Computed minimum optical phonon frequency, density of states near the Fermi level and maximum zone-centre phonon frequency without LO shift for a set of crystals that contain zirconium

We calculated the minimum optical phonon frequency, density of states near the Fermi level and maximum zone-centre phonon frequency without LO shift of 9 crystals that contain zirconium with PBE as implemented in CP2K 2026.2, and the values are collected in the table.

| crystal | min. optical phonon at Γ (cm⁻¹) | DOS within 0.2 eV of the Fermi level (states/eV per atom) | max. phonon at Γ, no LO shift (cm⁻¹) |
|---|---|---|---|
| ZrHfN2 (P-6m2) | 146 | 0.27 | 631.7 |
| ZrZn2Al (P4/mmm) | 70 | 0.33 | 306.7 |
| ZrHfCO (P4/mmm) | 157 | 0.36 | 536.8 |
| ZrSi2 (I4/mmm) | 163 | 0.80 | 276.4 |
| ZrCo2 (cubic Laves) | 99 | 1.32 | 295.2 |
| ZrNbN2 (P-6m2) | 154 | 0.39 | 622.3 |
| ZrTaAl2 (P4/mmm) | 98 | 0.58 | 303.1 |
| ZrSbS2 (Pmm2) | -57 | 0.59 | 331.2 |
| ZrSi3 (I4/mmm) | 76 | 0.49 | 330.7 |

In most cases, a higher density of states near the Fermi level was accompanied by a lower maximum zone-centre phonon frequency without LO shift. For ZrNbN2 and ZrZn2Al, the relation was reversed: ZrNbN2 had the higher density of states near the Fermi level (0.39 states/eV per atom, compared with 0.33 states/eV per atom), yet its maximum zone-centre phonon frequency without LO shift (622.3 cm⁻¹) was higher than that of ZrZn2Al (306.7 cm⁻¹). The density of states near the Fermi level ranged from 0.27 states/eV per atom for ZrHfN2 to 1.32 states/eV per atom for ZrCo2. Where a phonon frequency appears as a negative value in the table, it stands for an imaginary frequency. Such frequencies indicated that the structure in this form was not stable.